I used SIESTA with PBE+D3(BJ) to calculate the elastic constant C11, volume per atom and minimum direct gap of 9 crystals that contain tellurium, and the table lists the results.

```
crystal       structure  C11 (GPa)  volume per atom (Å³)  minimum direct gap (eV)
Na2Cd3Te4         P-43m         40                33.035                     1.10
MgTe        zinc blende         44                33.634                     2.59
Mg3Ag2Te4         P-43m         52                30.854                     1.07
Cd2TeSe            P3m1         60                31.188                     0.34
ZnCdTe2            P3m1         66                31.865                     0.85
ZnTe        zinc blende         72                29.047                     1.32
Ga2TeSe           P-3m1         77                27.768                     0.37
MgZn3Te2S2         P3m1         83                25.102                     0.62
BaLiTeF          P4/nmm         84                24.165                     2.89
```

The table shows a general trend of smaller volumes per atom in crystals with higher elastic constants C11. The tendency does not hold for ZnCdTe2 and Mg3Ag2Te4. The elastic constant C11 is 66 GPa for ZnCdTe2 and 52 GPa for Mg3Ag2Te4, so it is higher for ZnCdTe2, whereas the volume per atom of ZnCdTe2 (31.865 Å³) is larger than that of Mg3Ag2Te4 (30.854 Å³). The mean elastic constant C11 is 74 GPa for the 3 crystals that contain zinc and 60 GPa for the others.